Crystals of space group I4/mmm that contain aluminium: Drude plasma energy and lattice parameter c

Below are 7 crystals of space group I4/mmm that contain aluminium with their Drude plasma energy and lattice parameter c, calculated with PBEsol using GPAW.

| crystal | Drude plasma energy (eV) | c (Å) |
|---|---|---|
| V2Al | 3.990 | 8.6818 |
| TaAl3 | 1.964 | 8.5127 |
| NbAl3 | 1.655 | 8.5719 |
| TiAl3 | 4.224 | 8.5518 |
| Al3Ag | 10.126 | 8.0730 |
| Al3Cu | 10.443 | 7.8044 |
| Al | 12.388 | 9.3014 |

The highest Drude plasma energy belongs to Al (12.388 eV), the lowest Drude plasma energy to NbAl3 (1.655 eV). Knowing the lattice parameter c of a crystal in this table says little about its Drude plasma energy.